**Minimum direct gap and volume per atom of crystals of four elements**

Below you will find 10 crystals of four elements, together with their minimum direct gap and volume per atom. These numbers were calculated using GPAW and PBEsol.

| crystal | structure | minimum direct gap (eV) | volume per atom (Å³) |
|---|---|---|---|
| Al2GaIn2Sb5 | Imm2 | 0.4 | 30.9 |
| SrGaSnH | P3m1 | 0.6 | 21.4 |
| ZnCu2SiSe4 | I-4 | 0.6 | 20.8 |
| Al6SeC3S2 | P31m | 1.9 | 15.8 |
| KLaTi2O6 | Pmm2 | 2.0 | 11.8 |
| Ti2SnPb3O9 | Pm | 2.2 | 12.9 |
| ZrHf2TiO8 | Amm2 | 2.9 | 10.7 |
| HfAl2PbO6 | P4/mmm | 2.9 | 10.2 |
| ZrHf2TiO8 | I-42m | 3.5 | 10.8 |
| BaSrNb4O12 | P2/m | 3.7 | 14.8 |

The largest volume per atom in this table is that of Al2GaIn2Sb5, 30.9 Å³, while the smallest is that of HfAl2PbO6, 10.2 Å³. As a rule, crystals with a larger volume per atom have a smaller minimum direct gap, though there are exceptions. Not every pair follows this. The minimum direct gap of BaSrNb4O12 (3.7 eV) is larger than that of ZrHf2TiO8 (Amm2) (2.9 eV), even though BaSrNb4O12 has a larger volume per atom, 14.8 Å³ against 10.7 Å³. Splitting the table in two is useful here: the 6 crystals that contain oxygen average 11.9 Å³ in volume per atom, and the others average 22.2 Å³.